We calculated the mean nearest-neighbour distance and density for 12 crystals of space group P4/mmm using PBEsol in VASP, and the results are gathered in the table. Unlike the other columns, the mean atomic mass comes from the formula alone and needs no calculation.

\begin{tabular}{lrrr}
\hline
crystal & mean nearest-neighbour distance (Å) & density (g/cm³) & mean atomic mass (u) \\
\hline
MgHfAl2O6 & 1.95 & 6.2 & 35.3 \\
Sr2TiMoO6 & 2.11 & 5.7 & 41.5 \\
Mg2HfSnO6 & 2.16 & 5.7 & 44.2 \\
CsLaTi2O6 & 2.13 & 6.2 & 46.4 \\
Ti2CoCu & 2.57 & 6.8 & 54.6 \\
AlNi6Pd & 2.49 & 9.0 & 60.7 \\
Nd2HgSnO6 & 2.20 & 8.2 & 70.4 \\
CsKSn2Br6 & 3.11 & 3.8 & 88.9 \\
TiIn2 & 2.87 & 6.5 & 92.5 \\
LuAlIn2 & 3.11 & 8.4 & 107.9 \\
BaZrIn6 & 3.19 & 7.5 & 114.7 \\
HfPt & 2.86 & 17.6 & 186.8 \\
\hline
\end{tabular}

Looking down the table, you will see that a higher mean atomic mass mostly comes with a larger mean nearest-neighbour distance, although not in every case. There are exceptions, CsKSn2Br6 among them. Its mean nearest-neighbour distance (3.11 Å) is larger than that of HfPt (2.86 Å), while its mean atomic mass (88.9 u) is lower than that of HfPt (186.8 u).

Ti2CoCu is another exception. Its mean nearest-neighbour distance is larger than that of Nd2HgSnO6 (2.57 Å against 2.20 Å), yet its mean atomic mass, at 54.6 u, is lower than the 70.4 u of Nd2HgSnO6. The largest mean nearest-neighbour distance in the table belongs to BaZrIn6, at 3.19 Å. At the other end, MgHfAl2O6 has the smallest mean nearest-neighbour distance, at 1.95 Å.